**Mean nearest-neighbour distance and formation energy of crystals of three elements**

Below are 15 crystals of three elements with their mean nearest-neighbour distance and formation energy. The values come from PET-MAD-S 1.6 calculations run in UPET 0.3.1.

| crystal | structure | mean nearest-neighbour distance (Å) | formation energy (eV/atom) |
|---|---|---|---|
| TiWN | P3m1 | 2.0921 | −0.858 |
| InB3P4 | P-43m | 2.1026 | −0.021 |
| Ta3VC4 | Pm-3m | 2.2008 | −0.681 |
| Hf3MoN4 | Cmmm | 2.2279 | −1.533 |
| ZrTa5C6 | C2/m | 2.2287 | −0.787 |
| TaNb2C3 | Cm | 2.2569 | −0.336 |
| Hf3Ta5Si8 | Pm | 2.4971 | −0.625 |
| Zn5Te4S | R3m | 2.5495 | −0.634 |
| Rb3NaH4 | Fmm2 | 2.5873 | −0.203 |
| Rb2TiCl6 | Fm-3m | 2.6152 | −2.133 |
| ZnAlGe | P4mm | 2.6282 | 0.220 |
| GaIn3Sb4 | Cm | 2.7444 | −0.227 |
| ScGaSb2 | R-3m | 2.8997 | −0.365 |
| Na3AuI4 | R-3m | 3.1382 | −1.153 |
| Mg10TlPb | C2 | 3.1763 | −0.027 |

Knowing the mean nearest-neighbour distance of a crystal here says little about its formation energy. Hf3MoN4 and TaNb2C3 have nearly the same mean nearest-neighbour distance, 2.2279 Å and 2.2569 Å, but clearly different formation energies: −1.533 eV/atom and −0.336 eV/atom.